Ionisation energy, electron affinity and band gap in sheets that contain molybdenum

Using GPAW 26.7.0 and the LDA method, we computed the ionisation energy, electron affinity and band gap for 7 sheets that contain molybdenum, and the table gathers them in one place. Before these calculations, each structure was relaxed with another method, r2SCAN+D3(BJ).

\begin{tabular}{lrrrr}
\hline
crystal & form & ionisation energy (eV) & electron affinity (eV) & band gap (eV) \\
\hline
W2MoS6 & single layer & 6.1 & 4.37 & 1.7 \\
WMo3S8 & single layer & 6.1 & 4.46 & 1.7 \\
MoS2 & 5 layers & 5.6 & 4.63 & 0.9 \\
MoTeSe & 3 layers & 5.1 & 4.17 & 1.0 \\
MoSe2 & 2 layers & 5.4 & 4.22 & 1.2 \\
CdMoTeO6 & 2 layers & 8.1 & 5.26 & 2.9 \\
WMoSe4 & single layer & 5.5 & 4.03 & 1.5 \\
\hline
\end{tabular}

No crystal here exceeds CdMoTeO6 in band gap, which reaches 2.9 eV, and none falls below MoS2, at 0.9 eV. The ionisation energy and the band gap are broadly linked, in that crystals with a higher ionisation energy mostly show a larger band gap.

Compare MoS2 and MoSe2: the ionisation energy is higher for MoS2 (5.6 eV, against 5.4 eV), while the band gap is smaller (0.9 eV, against 1.2 eV). If we separate the 3 crystals that contain selenium from the rest, the mean band gap comes to 1.2 eV for that group and 1.8 eV for the others.